The table summarizes optB88-vdW results from VASP for the lattice parameter c, volume per atom and lattice parameter b of 8 crystals of space group Pmc2_1.

| crystal | c (Å) | volume per atom (Å³) | b (Å) |
|---|---|---|---|
| ZnBeTe2 | 6.884 | 25.89 | 7.2398 |
| TiPtGe2 | 6.130 | 17.24 | 6.3799 |
| ZnBeS2 | 5.989 | 17.11 | 6.3286 |
| PdPtGe2 | 5.862 | 17.00 | 6.2579 |
| PdIrGe2 | 5.635 | 16.53 | 6.3324 |
| PdRuGe2 | 5.887 | 15.94 | 6.5920 |
| NiPtGe2 | 5.602 | 15.39 | 6.0968 |
| CoNiGe2 | 5.287 | 13.52 | 5.9643 |

Of all entries, ZnBeTe2 shows the largest volume per atom, 25.89 Å³, and CoNiGe2 the smallest, 13.52 Å³. Looking down the table, the crystals with a larger lattice parameter c mostly show a larger volume per atom as well. Not every crystal follows this pattern. Compare PdRuGe2 and PdPtGe2, whose lattice parameter c values are 5.887 Å and 5.862 Å, respectively. Although the lattice parameter c of PdRuGe2 is larger, its volume per atom (15.94 Å³) is smaller than that of PdPtGe2 (17.00 Å³).